Listed here are 14 point defects in crystals that contain nickel with their density of states near the Fermi level and defect formation energy, all calculated with PBEsol using VASP.

```
crystal	crystal structure	defect	DOS within 0.4 eV of the Fermi level (states/eV per atom)	defect formation energy (eV)
Ni7Ag	Fm-3m	Ag-on-Ni antisite (next to 2 Ag and 10 Ni), cell of 32 atoms	1.51	-0.443
NiSbSe	P2_13	Ni-on-Se antisite, cell of 24 atoms	0.53	2.046
CoNi3	Cu3Au type	H interstitial, cell of 33 atoms	1.35	-0.028
BaAl9FeNi	P-6m2	Fe-on-Al antisite (next to 8 Al and 2 Fe), cell of 24 atoms	0.40	1.325
Ti3CoNi4Si4	Pm	Ni vacancy (site 4 of 4), cell of 23 atoms	0.78	2.546
Co3Ni3As4P2	Cm	Ni-on-As antisite (site 3 of 4), cell of 24 atoms	0.58	1.662
HfCoNiSi2	I-4m2	Ni-on-Co antisite, cell of 25 atoms	0.63	-0.082
Ni3Sn	Pmmn	Ni vacancy (site 1 of 2), cell of 31 atoms	0.80	0.558
NiPdSi2	Pmn2_1	Pd-on-Ni antisite, cell of 32 atoms	0.28	-0.176
NiB	Cmcm	N interstitial, cell of 25 atoms	0.35	4.128
Al7Ni	I4/mmm	H interstitial, cell of 33 atoms	0.35	0.506
FeNiPt2	P4/mmm	Fe-on-Pt antisite, cell of 32 atoms	0.92	0.254
CoNiB	Ima2	O interstitial, cell of 25 atoms	0.85	2.120
YNi2Si2	I4/mmm	Si vacancy, cell of 24 atoms	0.64	3.306
```

The values of density of states near the Fermi level span the interval between the Pd-on-Ni antisite in NiPdSi2, with 0.28 states/eV per atom, and the Ag-on-Ni antisite in Ni7Ag, with 1.51 states/eV per atom. In this table the density of states near the Fermi level and the defect formation energy show no clear relation.

All defects are taken to be neutral, with energies referred to exchange of atoms with the pure elements.